**Computed volume per atom and formation energy for a set of crystals of four elements**

Using VASP, we computed the volume per atom and formation energy of 13 crystals of four elements at the PBEsol level. The results are listed in the table. The mean atomic mass is determined by the composition and is therefore not an outcome of the calculations.

| crystal | structure | volume per atom (Å³) | formation energy (eV/atom) | mean atomic mass (u) |
|---|---|---|---|---|
| CsRbTl2Cl6 | F-43m | 33.374 | −1.33 | 84.0 |
| Cd5HgTeSe5 | Cm | 29.300 | −0.46 | 107.1 |
| AlIn3As2P2 | Pmm2 | 25.340 | −0.26 | 72.9 |
| Ag2HIO | Pnma | 20.091 | −0.42 | 71.9 |
| CdSnPN | P3m1 | 19.846 | 0.32 | 69.0 |
| BaSrHf2O6 | Pmm2 | 14.037 | −3.48 | 67.8 |
| ZrGe2SnO6 | Fm-3m | 13.269 | −1.64 | 45.1 |
| BaCaTa2O6 | I-42m | 13.097 | −2.93 | 63.5 |
| RbNaMg2F6 | P4/mmm | 12.584 | −3.25 | 27.1 |
| VMn3Ag2O8 | R-3m | 10.950 | −1.47 | 40.0 |
| Sc5Al2InN8 | Cmm2 | 10.735 | −1.53 | 31.6 |
| Na2VMn3O8 | R-3m | 10.679 | −1.89 | 27.8 |
| TiNb3CN3 | R3m | 10.368 | −1.27 | 47.6 |

Among the crystals considered, CsRbTl2Cl6 has the largest volume per atom (33.374 Å³), whereas TiNb3CN3 has the smallest volume per atom (10.368 Å³). In general, the volume per atom increases with the mean atomic mass, so that a higher mean atomic mass mostly goes along with a larger volume per atom. Comparing TiNb3CN3 and RbNaMg2F6 shows a deviation from this behaviour, since TiNb3CN3 combines a higher mean atomic mass (47.6 u against 27.1 u) with a volume per atom that is smaller (10.368 Å³ against 12.584 Å³).